**Table of formation energy, elastic constant C11 and elastic constant C12, crystals of space group I4/mcm**

Below, 12 crystals of space group I4/mcm with their formation energy, elastic constant C11 and elastic constant C12, each value calculated at the PBEsol level in the unnamed code.

```
crystal   formation energy (eV/atom)  C11 (GPa)  C12 (GPa)
GaTlTe2                        -0.33         43         19
La2Zn                          -0.16         72         32
Ba3GaO5                        -2.36        112         49
Th2InH4                        -0.55        186         64
Th2Sn                          -0.46        117         67
Ti5AlSb2                       -0.56        246         96
RuGe2                          -0.20        292        113
In2Ir                          -0.15        161        115
Hf2Co                          -0.31        198        174
Ta2Co                          -0.27        370        195
SrB2C2                         -0.31        384        197
Ir3Ge                          -0.11        490        210
```

As a rule, elastic constant C11 and elastic constant C12 go up together here: a higher elastic constant C11 mostly comes with a higher elastic constant C12. Ti5AlSb2 goes against this: its elastic constant C11 is higher than that of In2Ir (246 GPa against 161 GPa), yet its elastic constant C12 is lower (96 GPa against 115 GPa). The elastic constant C11 of Ir3Ge is the highest in the set (490 GPa), and that of GaTlTe2 is the lowest (43 GPa).